# Films with (110) faces, with calculated electron affinity, surface energy, band gap and ionisation energy

Calculations with PBEsol in SIESTA 5.4.2 gave the electron affinity, surface energy, band gap and ionisation energy of 9 films with (110) faces, which are collected in the table.

| crystal | crystal structure | film | electron affinity (eV) | surface energy (J/m²) | band gap (eV) | ionisation energy (eV) |
|---|---|---|---|---|---|---|
| GaAlN2(110) | P4/mmm | 8.3 Å | 3.5 | 1.35 | 0.97 | 4.4 |
| Na2ClF(110) | P4/mmm | 5.3 Å | 1.3 | 0.14 | 5.49 | 6.8 |
| AlAs(110) | zinc blende | 16.1 Å | 4.3 | 0.86 | 0.93 | 5.3 |
| TiO2(110) | C2/m | 7.1 Å | 4.4 | 0.73 | 2.81 | 7.2 |
| CuCl(110) | zinc blende | 13.1 Å | 3.9 | 0.02 | 1.34 | 5.3 |
| CsLi2Cl3(110) | Cmcm | 21.9 Å | 1.2 | 0.14 | 5.46 | 6.7 |
| GaAs(110) | zinc blende | 10.1 Å | 4.1 | 0.73 | 0.79 | 4.9 |
| MgTe2(110) | Pa-3 | 5.0 Å | 3.9 | 0.49 | 0.98 | 4.9 |
| Cs2PtH6(110) | Fm-3m | 6.3 Å | 0.8 | 0.18 | 4.25 | 5.0 |

As a tendency, the crystals whose ionisation energy is higher also show a larger band gap. AlAs(110) and MgTe2(110) do not follow the tendency. The ionisation energy is 5.3 eV for AlAs(110) and 4.9 eV for MgTe2(110), so higher for AlAs(110), while the band gap of AlAs(110) (0.93 eV) is smaller than that of MgTe2(110) (0.98 eV). The mean ionisation energy is 6.3 eV among the 3 crystals that contain chlorine and 5.3 eV among the remainder.